**Exercise: comparing effective hole mass and minimum direct gap across crystals that contain titanium**

Using PBE+U as implemented in VASP 6.6.1, the effective hole mass and minimum direct gap were calculated for 8 crystals that contain titanium. The results are shown below. A relaxation with PBEsol preceded these calculations and provided the crystal structures.

| crystal | structure | hole mass (mₑ) | minimum direct gap (eV) |
|---|---|---|---|
| Ba3Ti2SnO9 | Cmmm | 1.129 | 2.9 |
| KYTi2O6 | I-42m | 1.130 | 2.7 |
| Zr2HfTiO8 | Pm | 2.829 | 3.8 |
| Ca3Ti2SnO9 | Cmmm | 1.150 | 3.3 |
| Sr3Ti2SnO9 | Cmmm | 1.176 | 3.1 |
| TiCdH2O4 | Pm | 1.138 | 3.1 |
| HfTiPb2O6 | P4/mmm | 0.449 | 2.3 |
| ZrTiPb2O6 | P4/mcc | 0.486 | 2.2 |

The effective hole mass ranges from 0.449 mₑ for HfTiPb2O6 up to 2.829 mₑ for Zr2HfTiO8. On the whole, a larger effective hole mass goes with a larger minimum direct gap in this table.

Not every pair follows this. Although KYTi2O6 has a larger effective hole mass than Ba3Ti2SnO9 (1.130 mₑ against 1.129 mₑ), its minimum direct gap is smaller (2.7 eV against 2.9 eV). Consider Ca3Ti2SnO9 1.150 mₑ, Sr3Ti2SnO9 1.176 mₑ, Ba3Ti2SnO9 1.129 mₑ. A single element moves down its group, yet the effective hole mass shows no steady trend.